For 9 crystals of space group R-3m that contain oxygen, I calculated the Poisson's ratio, elastic constant C11 and density with MACE-MPA-0 in MACE, and the results are in the table below.

```
crystal   Poisson's ratio  C11 (GPa)  density (g/cm³)
HfTaO4              0.357        389            11.02
YCuO2               0.357        172             4.81
HfVO4               0.346        391             8.05
GaAuO2              0.336        181             9.81
Hf8BN3O4            0.317        336            13.32
Zr2CO               0.303        357             6.87
Hf2CO               0.280        381            13.11
Ti2CO               0.266        391             5.08
Mn4C3O              0.230        195             6.00
```

As far as this table goes, knowing the Poisson's ratio tells you little about the elastic constant C11. A mean Poisson's ratio of 0.270 holds for the 4 crystals that contain carbon, compared with 0.343 for the others. In the series Ti2CO 0.266, Zr2CO 0.303, Hf2CO 0.280, only one element changes, moving down its group, but the Poisson's ratio does not move in one direction.